We calculated the density of states near the Fermi level and transverse speed of sound of 7 crystals of space group P-6m2 with PBEsol, using VASP, and collect the results here.

```
crystal   DOS within 0.2 eV of the Fermi level (states/eV per atom)  transverse speed of sound (km/s)
TiCo6W                                                          0.9                             3.595
Ir3Ru3W2                                                        0.5                             3.496
CuRu3                                                           0.7                             3.389
BaAlSn                                                          0.5                             2.449
Al2CuPt                                                         0.3                             2.382
Zn3Pd                                                           0.3                             2.087
Zr3Hf                                                           1.0                             2.079
```

The density of states near the Fermi level and the transverse speed of sound do not show any clear connection across these crystals. Of all the crystals listed, TiCo6W has the highest transverse speed of sound (3.595 km/s) and Zr3Hf the lowest (2.079 km/s).